**Calculated volume per atom and formation energy of crystals of space group Amm2**

Calculations with PW91 in VASP supplied the volume per atom and formation energy shown below for 11 crystals of space group Amm2.

```
crystal	volume per atom (Å³)	formation energy (eV/atom)
Pb7C	34.05	0.513
Sn7C	30.92	0.423
Ge7C	20.77	0.324
SiGe7	23.61	0.011
TaWSi3Ge	14.73	-0.230
NbWSi3Ge	14.76	-0.272
Zr3Co2WSi3	15.60	-0.732
Zr3Ru2WSi3	16.33	-0.822
TiSnPb2O6	14.76	-1.953
HfTiPb2O6	13.83	-2.540
BaTiO3	13.32	-3.209
```

In this table the highest formation energy belongs to Pb7C (0.513 eV/atom) and the lowest to BaTiO3 (-3.209 eV/atom). There is a general tendency for the formation energy to be higher in crystals with a larger volume per atom. One exception is Zr3Ru2WSi3: its volume per atom of 16.33 Å³ is larger than the 14.73 Å³ of TaWSi3Ge, but its formation energy, -0.822 eV/atom, is lower than that of TaWSi3Ge, -0.230 eV/atom. Averaged over the 3 crystals that contain titanium, the formation energy is -2.567 eV/atom. The remaining crystals average -0.098 eV/atom. Calculations of this kind do not show whether all of these crystals can be made, and some exist only on paper.